**The mean nearest-neighbour distance, formation energy and effective electron mass of crystals that contain bromine from calculation**

The table lists the calculated mean nearest-neighbour distance, formation energy and effective electron mass of 9 crystals that contain bromine, obtained with r2SCAN+D3(BJ) in GPAW 26.7.0.

| crystal | mean nearest-neighbour distance (Å) | formation energy (eV/atom) | electron mass (mₑ) |
|---|---|---|---|
| K2SnI4BrCl (I4mm) | 2.96 | -1.3617 | 0.3 |
| BiBr (C2/m) | 2.94 | -0.6730 | 0.2 |
| TeBr2 (rutile) | 2.78 | -0.3269 | 0.5 |
| Ca2H2BrCl (P4mm) | 2.51 | -1.7293 | 0.7 |
| BeBr2 (Ibam) | 2.19 | -1.3222 | 0.5 |
| Be4IBr6Cl (Pm) | 2.17 | -1.3027 | 0.5 |
| Be2Br3Cl (Cm) | 2.11 | -1.4019 | 0.6 |
| BeBrCl (Ima2) | 2.08 | -1.4841 | 0.6 |
| Be2BrCl3 (Cm) | 2.06 | -1.5661 | 0.6 |

Among these crystals, K2SnI4BrCl has the largest mean nearest-neighbour distance, at 2.96 Å, and Be2BrCl3 the smallest mean nearest-neighbour distance, at 2.06 Å. Crystals with a larger effective electron mass tend to have a smaller mean nearest-neighbour distance. Against this tendency, Ca2H2BrCl has a larger effective electron mass than Be4IBr6Cl (0.7 mₑ and 0.5 mₑ) and still a larger mean nearest-neighbour distance (2.51 Å and 2.17 Å).

Whether every crystal listed can be synthesized is not established by these calculations. Some are known only on paper.